Using VASP, we computed the change in volume per atom, substitution energy and distance to the site's neighbours of 6 point defects in crystals that contain germanium at the BEEF-vdW level. The results are listed in the table.

| crystal | crystal structure | defect | change in volume (%) | substitution energy (eV) | mean distance to neighbours (Å) |
|---|---|---|---|---|---|
| V3Ge | Pm-3n | Sn-doped, cell of 32 atoms | 1.693 | 1.2 | 2.7582 |
| Si4GeC2 | R3m | Sn-doped, cell of 42 atoms | 1.393 | 2.0 | 2.4728 |
| ZnCu2GeS4 | I-42m | In-doped, cell of 40 atoms | 1.376 | −0.3 | 2.4875 |
| SiGe5 | C2/m | Al-doped, cell of 24 atoms | 0.310 | 0.3 | 2.4779 |
| Ni2Ge | P6_3/mmc | Ga-doped, cell of 36 atoms | 0.004 | −0.3 | 2.5659 |
| Mg8SiGe3 | Pm-3m | P-doped, cell of 24 atoms | −1.445 | −0.4 | 2.7930 |

Of all entries, the change in volume per atom is largest for Sn-doped V3Ge, at 1.693 %, and smallest for P-doped Mg8SiGe3, at −1.445 %. A higher substitution energy is, for most of the crystals, accompanied by a larger change in volume per atom. For Sn-doped Si4GeC2 and Sn-doped V3Ge the trend is reversed: Sn-doped Si4GeC2 has the higher substitution energy of the two (2.0 eV against 1.2 eV), while its change in volume per atom is smaller (1.393 % against 1.693 %).